The table lists maximum atomic spin moment and maximum gap near the Fermi level for 7 point defects in crystals that contain indium. All values were calculated with HSE06@PBE in GPAW. Before these calculations, the structures had been relaxed with PBEsol.

\begin{tabular}{lrrrr}
\hline
crystal & crystal structure & defect & max. spin moment of an atom (μB) & max. gap near the Fermi level (eV) \\
\hline
InBiS3 & – & Sn-doped, sheet, cell of 35 atoms & 0.16 & 1.122 \\
NaInF4 & R-3m & Cd-doped, cell of 24 atoms & 0.17 & 5.163 \\
Rb3InS3 & C2/m & In vacancy, cell of 27 atoms & 0.21 & 2.169 \\
Al3InO6 & Cm & 5.56\% N & 0.22 & 2.759 \\
Al2GaInN4 & Pm & In vacancy, cell of 31 atoms & 0.23 & 1.214 \\
Ga3InO6 & Cm & 5.56\% N & 0.30 & 2.861 \\
AlGa2InO6 & Cm & Ga vacancy (4-fold site), cell of 29 atoms & 0.41 & 1.794 \\
\hline
\end{tabular}

The maximum gap near the Fermi level ranges from 1.122 eV for Sn-doped InBiS3 to 5.163 eV for Cd-doped NaInF4. The maximum atomic spin moment does not follow the maximum gap near the Fermi level in any clear way here.